### Birefringence and band gap of crystals that contain caesium

The table holds calculated birefringence and band gap of 13 crystals that contain caesium. Method: PBEsol. Program: VASP 6.6.1.

```
crystal              birefringence, extraordinary less ordinary index  band gap (eV)
Cs2TiF6 (P-3m1)                                                -0.033            5.0
Cs2NaLaBr5Cl (I4mm)                                            -0.013            4.3
CsNaI2O8 (R-3m)                                                -0.024            2.3
Cs2KYCl6 (Fm-3m)                                                0.000            5.1
Cs3TaO8 (I-42m)                                                 0.010            3.2
CsH (CsCl type)                                                 0.000            2.5
Cs2TiCl6 (Fm-3m)                                                0.000            2.2
Cs4IBr3 (Im-3m)                                                 0.000            4.1
Cs2CdSe2O6 (R-3m)                                              -0.161            3.7
CsRbNaYCl6 (F-43m)                                              0.000            5.1
Cs2HfI6 (Fm-3m)                                                 0.000            2.0
CsGaF4 (I-4m2)                                                  0.010            5.7
Cs2SnCl6 (Fm-3m)                                                0.000            2.6
```

CsGaF4 has the largest band gap in the table, 5.7 eV. The smallest band gap belongs to Cs2HfI6, with 2.0 eV. No clear link between the band gap and the birefringence appears here. Of the crystals in the table, 3 contain iodine. Mean band gap of this group: 2.8 eV. Mean band gap of the others: 3.9 eV.

PBEsol usually gives band gaps below the measured values.